**Minimum direct gap and electronic permittivity of crystals of space group P3m1**

This brief covers 12 crystals of space group P3m1. Their minimum direct gap and electronic permittivity were calculated with PBEsol, run in VASP.

```
crystal      minimum direct gap (eV)  electronic relative permittivity
MgPbTeSe                         1.4                             7.922
Al4GaInP6                        1.4                             9.089
ScGaInN3                         1.8                             9.404
YAlGaN3                          1.8                             6.622
AlAgO2                           1.9                             5.642
ScBN2                            1.9                             7.803
LuAl3N4                          2.9                             5.521
Si5GeC6                          3.0                             7.313
SiC5                             3.0                             6.948
Ba3SrTaNbO9                      3.2                             4.517
Ti3GeO8                          3.5                             2.926
AlB3N4                           4.8                             4.895
```

The electronic permittivity of ScGaInN3 is the highest in the table, at 9.404, and that of Ti3GeO8 the lowest, at 2.926. Where the minimum direct gap is larger, the electronic permittivity is mostly lower.

Si5GeC6 and AlAgO2 run against this: Si5GeC6 has the larger minimum direct gap (3.0 eV against 1.9 eV), yet its electronic permittivity is higher, 7.313 against 5.642. Of the entries, 3 contain oxygen. Their mean electronic permittivity is 4.362, compared with 7.280 for the others.